I computed the shear modulus, band gap and elastic constant C11 of 9 crystals that contain selenium at the revPBE+D3(BJ) level with SIESTA, and the table below summarizes the values.

| crystal | structure | shear modulus (GPa) | band gap (eV) | C11 (GPa) |
|---|---|---|---|---|
| Ga2SeS | P-3m1 | 22.51 | 1.238 | 94.0 |
| Zn3Se2S | I-4m2 | 25.87 | 1.790 | 109.2 |
| CdSe | wurtzite | 10.09 | 0.897 | 65.6 |
| Mg3Se2S | I-4m2 | 13.67 | 3.043 | 77.1 |
| SrMgTeSe | R3m | 28.91 | 2.201 | 84.1 |
| CaMgTeSe | R3m | 33.98 | 2.061 | 94.3 |
| Cd3Se2S | I-4m2 | 11.92 | 0.970 | 74.8 |
| ZnCd2Te2Se | P3m1 | 11.95 | 0.701 | 69.9 |
| In2SeS | P-3m1 | 18.09 | 0.587 | 67.3 |

Of the crystals in the table, Mg3Se2S has the largest band gap (3.043 eV) and In2SeS the smallest (0.587 eV). Looking at the band gaps and elastic constants C11 together, a larger band gap is mostly accompanied by a higher elastic constant C11. For Mg3Se2S and Zn3Se2S, the trend is reversed: Mg3Se2S has the larger band gap of the two (3.043 eV and 1.790 eV), but the elastic constant C11 of Mg3Se2S (77.1 GPa) is lower than that of Zn3Se2S (109.2 GPa).